Calculations with VASP at the LAK level furnish the ionisation energy and band gap of the 16 films with (001) faces collected in the following table. The calculations start from structures that had been relaxed with PBEsol.

```
crystal       crystal structure    film  ionisation energy (eV)  band gap (eV)
Ge2SnO6(001)               C2/c   8.0 Å                    7.36            1.6
AgO(001)                 I4_1/a  11.5 Å                    6.07            0.4
PbTe(001)             rock salt  16.1 Å                    4.55            1.1
RbCl(001)             rock salt  19.6 Å                    6.45            5.4
CdS(001)              rock salt  10.8 Å                    5.50            1.2
KSbO2(001)                 C2/c   9.2 Å                    4.61            2.4
YInN2(001)             I4_1/amd   7.0 Å                    3.88            0.2
Li4NF(001)               I4_1/a   9.8 Å                    2.57            0.9
LiI(001)              rock salt  11.8 Å                    6.33            5.2
BaO(001)              rock salt  16.8 Å                    3.28            2.4
CdSnO3(001)                C2/m  21.1 Å                    7.27            1.4
PbS(001)              rock salt   8.8 Å                    4.55            1.4
LiCl(001)             rock salt  10.2 Å                    7.55            6.8
ScInN2(001)            I4_1/amd   9.1 Å                    3.90            0.7
LiAlO2(001)            P4_12_12   4.7 Å                    6.43            4.0
SiGeO4(001)              P2_1/c   4.7 Å                    8.76            5.3
```

A larger band gap tends to accompany a higher ionisation energy in this table. Compare BaO(001) with AgO(001). With 2.4 eV against 0.4 eV, BaO(001) has a larger band gap, yet its ionisation energy of 3.28 eV is lower than the 6.07 eV of AgO(001). If one separates the 3 crystals that contain nitrogen from the others, the mean ionisation energy is 3.45 eV in the first group and 6.05 eV in the second. Of the crystals in the table, SiGeO4(001) has the highest ionisation energy, at 8.76 eV, and Li4NF(001) the lowest, at 2.57 eV.